Here we have 6 crystals of space group P-4m2 that contain tungsten, and the table gives their density, formation energy and lattice parameter a as we calculate them with PBE in the unnamed plane-wave code. We don't compute the mean atomic mass. It follows directly from the chemical formula.

\begin{tabular}{lrrrr}
\hline
crystal & density (g/cm³) & formation energy (eV/atom) & mean atomic mass (u) & a (Å) \\
\hline
WSiC2 & 8.204 & 0.4249 & 59 & 3.156 \\
Hf3WO8 & 10.633 & -2.8642 & 71 & 3.592 \\
TiCo3Rh3W & 11.474 & -0.3290 & 90 & 3.711 \\
Co3Rh3WMo & 12.150 & -0.0905 & 96 & 3.729 \\
NbCo3Rh3W & 11.931 & -0.2445 & 95 & 3.748 \\
TaCo3Rh3W & 13.306 & -0.2781 & 106 & 3.749 \\
\hline
\end{tabular}

- Density and lattice parameter a tend to move together here: a higher density usually comes with a larger lattice parameter a.
- Co3Rh3WMo breaks this: its density is 12.150 g/cm³ against 11.931 g/cm³ for NbCo3Rh3W, so it has the higher density, yet its lattice parameter a of 3.729 Å is smaller than the 3.748 Å of NbCo3Rh3W.
- TaCo3Rh3W has the largest lattice parameter a in the table, 3.749 Å, and WSiC2 has the smallest, 3.156 Å.